The following table holds calculated values. It gives the mean nearest-neighbour distance and basal-plane Drude plasma energy for 10 crystals of three elements. The calculations used PBEsol in VASP 6.6.1.

```
crystal,structure,mean nearest-neighbour distance (Å),basal-plane Drude plasma energy (eV)
TaNbC2,R3m,2.0736,5.45
ZrVB2,P4/mmm,2.2764,5.77
NbWC,R3m,2.1289,5.99
Cu2AgPt,R-3m,2.6475,7.68
Ti2Ru3Mo,P4/mmm,2.6158,5.41
Co2RuMo,P4/mmm,2.5634,4.70
PtSnO2,R-3m,2.0646,5.20
NbNiGe,P6_3mc,2.4592,1.46
BaZnSi,P6_3/mmc,2.8125,2.60
Ga2SbP,R-3m,2.6226,8.02
```

Ga2SbP has the highest basal-plane Drude plasma energy in the table, at 8.02 eV. NbNiGe has the lowest, at 1.46 eV. In this table, the basal-plane Drude plasma energy and the mean nearest-neighbour distance show no clear relation. TaNbC2 has a basal-plane Drude plasma energy of 5.45 eV, close to the 5.41 eV of Ti2Ru3Mo. Its mean nearest-neighbour distance of 2.0736 Å is clearly apart from the 2.6158 Å of Ti2Ru3Mo.